The table below lists 12 crystals of four elements. For each crystal it gives the elastic constant C12, transverse speed of sound and maximum zone-centre phonon frequency without LO shift. All values were calculated with MACE-MPA-0 in MACE 0.3.16.

| crystal | C12 (GPa) | transverse speed of sound (km/s) | max. phonon at Γ, no LO shift (cm⁻¹) |
|---|---|---|---|
| Zn5HgTeS5 (P3m1) | 43.64 | 1.956 | 314 |
| Na2GaInS4 (I-4) | 24.72 | 2.047 | 326 |
| Mg2ZnCdSe4 (R-3m) | 48.18 | 2.271 | 281 |
| SmTiSO2 (P4/mmm) | 158.86 | 2.968 | 419 |
| Ba2TaNbO6 (P4/mmm) | 92.29 | 3.149 | 503 |
| La2CrNiO6 (Fm-3m) | 149.15 | 3.285 | 593 |
| Sr2TiIrO6 (P4/mmm) | 129.32 | 3.313 | 722 |
| MgTi4CoO8 (F-43m) | 152.96 | 3.321 | 583 |
| AlGa2PN2 (P3m1) | 65.47 | 3.549 | 582 |
| HfNbCN (P3m1) | 180.79 | 3.810 | 615 |
| La2AlFeO6 (Fm-3m) | 103.75 | 3.865 | 541 |
| LaNdB4C4 (P4/m) | 230.67 | 4.266 | 1316 |

The maximum zone-centre phonon frequency without LO shift is highest for LaNdB4C4. Its value is 1316 cm⁻¹. The maximum zone-centre phonon frequency without LO shift is lowest for Mg2ZnCdSe4. Its value is 281 cm⁻¹. A pattern appears when we sort by maximum zone-centre phonon frequency without LO shift. As the maximum zone-centre phonon frequency without LO shift becomes higher, the transverse speed of sound mostly becomes higher. Some crystals may break the pattern.

Here is one exception. The maximum zone-centre phonon frequency without LO shift of Sr2TiIrO6 is 722 cm⁻¹, and that of La2AlFeO6 is 541 cm⁻¹. So Sr2TiIrO6 has the higher maximum zone-centre phonon frequency without LO shift. But the transverse speed of sound of Sr2TiIrO6 is lower: 3.313 km/s, compared with 3.865 km/s for La2AlFeO6. The same kind of exception appears with La2CrNiO6 and AlGa2PN2. With 593 cm⁻¹, La2CrNiO6 has the higher maximum zone-centre phonon frequency without LO shift of the two, since AlGa2PN2 has 582 cm⁻¹. Its transverse speed of sound, however, is lower. It is 3.285 km/s for La2CrNiO6 and 3.549 km/s for AlGa2PN2. The table contains 3 crystals that contain lanthanum. For these, the mean maximum zone-centre phonon frequency without LO shift comes to 817 cm⁻¹. For all others it comes to 483 cm⁻¹. Calculations like these cannot tell us whether every one of these crystals can be made. Some of them exist only on paper.